For 12 films that contain silver, the work function and mean nearest-neighbour distance given here were obtained from PBEsol calculations carried out with the unnamed plane-wave code.

```
crystal,crystal structure,film,work function (eV),mean nearest-neighbour distance (Å)
Ni2Ag2Au(100),–,"8 Å, Au at the surface",5.06,2.55
In8Cu3Ag3Pd4(100),–,"10 Å, Pd at the surface",4.58,2.59
Zn2Cu2AgAuPt2(110),–,"9 Å, Au at the surface",5.07,2.60
Cu9Ag6Au5(111),–,"11 Å, Ag at the surface",4.91,2.61
TiAl2Ag4W(110),–,"8 Å, W at the surface",4.54,2.66
CuAgSn(001),–,"13 Å, Sn at the surface",4.54,2.69
Zn2Al21Ag5(11-20),–,"10 Å, Zn at the surface",4.14,2.72
LiAg3(10-11),P6_3/mmc,10.1 Å,3.59,2.73
AlAg8(001),I4/mmm,4.1 Å,4.48,2.75
Al3Ag2(001),–,"10 Å, Ag at the surface",4.43,2.75
Mg2AgHg3(001),–,"14 Å, Ag at the surface",4.15,2.85
Th2Ag(101),I4/mcm,4.5 Å,3.40,3.05
```

The mean nearest-neighbour distance and the work function tend to move in opposite directions: where the mean nearest-neighbour distance is larger, the work function is mostly smaller. This is not without exceptions. AlAg8(001), whose mean nearest-neighbour distance of 2.75 Å is larger than that of Zn2Al21Ag5(11-20) (2.72 Å), has a work function of 4.48 eV, which is larger than the 4.14 eV of Zn2Al21Ag5(11-20). Among the entries, Th2Ag(101) has the largest mean nearest-neighbour distance at 3.05 Å, while Ni2Ag2Au(100) has the smallest, at 2.55 Å.